# Table of volume per atom and density for crystals of the CsCl type

We calculated volume per atom and density for 11 crystals of the CsCl type. The method was MACE-MPA-0. The program was MACE 0.3.16. The results are listed below. The mean atomic mass is not a result of the calculations. It follows from the formula.

| crystal | volume per atom (Å³) | density (g/cm³) | mean atomic mass (u) |
|---|---|---|---|
| CrSi | 11.91 | 5.585 | 40 |
| VCr | 12.47 | 6.855 | 51 |
| CoPd | 13.69 | 10.030 | 83 |
| CuAg | 15.14 | 9.400 | 86 |
| AlAu | 16.67 | 11.155 | 112 |
| ScRh | 16.78 | 7.316 | 74 |
| MnHg | 18.29 | 11.602 | 128 |
| AuSn | 22.59 | 11.603 | 158 |
| GdGa | 23.75 | 7.936 | 113 |
| InTe | 28.55 | 7.049 | 121 |
| PbTe | 31.99 | 8.689 | 167 |

Where the volume per atom is larger, the mean atomic mass is usually higher too. ScRh and CuAg run against this tendency. The volume per atom of ScRh is larger, at 16.78 Å³ against 15.14 Å³. Yet its mean atomic mass is lower, at 74 u against 86 u. The volume per atom ranges from 11.91 Å³ for CrSi to 31.99 Å³ for PbTe.